Lattice parameter a, transverse speed of sound and elastic constant C11 for crystals of space group I-4 that contain oxygen: calculated values

The following table holds calculated values of the lattice parameter a, transverse speed of sound and elastic constant C11 for 13 crystals of space group I-4 that contain oxygen. The calculations were done with MACE-MPA-0+D3(BJ) in MACE 0.3.16.

```
crystal	a (Å)	transverse speed of sound (km/s)	C11 (GPa)
Al2AsPO8	7.1395	2.80	37.60
SnSiO4	5.2605	2.16	57.20
SiGeO4	4.9750	2.80	66.70
SnCO4	4.9170	1.76	80.56
NaLaAu4O8	6.1246	1.94	110.87
KLaAu4O8	6.2356	1.98	117.46
CsLaAu4O8	6.4127	1.89	125.31
ErYV2O8	5.0561	3.22	248.16
ZrSiGePbO8	4.8660	3.19	314.09
ZrHfSiGeO8	4.8353	3.75	397.00
HfGe2SnO8	4.8674	3.22	403.70
Hf2SiGeO8	4.8170	3.56	422.37
LuTaSi2O8	4.7314	3.76	430.52
```

A tendency can be seen for the lattice parameter a to be smaller where the transverse speed of sound is higher. This does not hold for Al2AsPO8 and SnCO4. The transverse speed of sound of Al2AsPO8 is higher (2.80 km/s against 1.76 km/s), but its lattice parameter a is larger, at 7.1395 Å against 4.9170 Å. The transverse speed of sound is highest for LuTaSi2O8 (3.76 km/s) and lowest for SnCO4 (1.76 km/s).